Calculated distance to the site's neighbours and change in volume per atom of point defects in crystals that contain nitrogen

Below are distance to the site's neighbours and change in volume per atom of 9 point defects in crystals that contain nitrogen, all computed with PBEsol in VASP 6.6.1.

| crystal | crystal structure | defect | mean distance to neighbours (Å) | change in volume (%) |
|---|---|---|---|---|
| Ba3BiN | Pm-3m | 25% C | 2.807 | 1.0 |
| Sc4AlN5 | Immm | 20% Ge | 2.730 | 19.2 |
| Zr4Ru2N | Fd-3m | W-doped, cell of 28 atoms | 2.589 | -0.9 |
| Sn3N4 | P6_3/m | S-doped, cell of 28 atoms | 2.479 | 4.4 |
| ScN | I4/mmm | Si-doped, −1% biaxial strain in the (001) plane, cell of 32 atoms | 2.402 | 2.2 |
| AlGa2In3N6 | Cm | 8.33% C | 2.064 | 0.8 |
| B6P5N | Cm | 20% S | 2.002 | 0.0 |
| InN | zinc blende | Ge-doped, cell of 32 atoms | 1.912 | -1.6 |
| Al2PN | R3m | 25% Si | 1.768 | -3.1 |

Distance to the site's neighbours ranges from 1.768 Å for Al2PN with 25% Si to 2.807 Å for Ba3BiN with 25% C. As change in volume per atom rises, distance to the site's neighbours mostly rises too. Against this tendency, the change in volume per atom of S-doped Sn3N4 exceeds that of Ba3BiN with 25% C (4.4 % against 1.0 %), while its distance to the site's neighbours is smaller: 2.479 Å against 2.807 Å.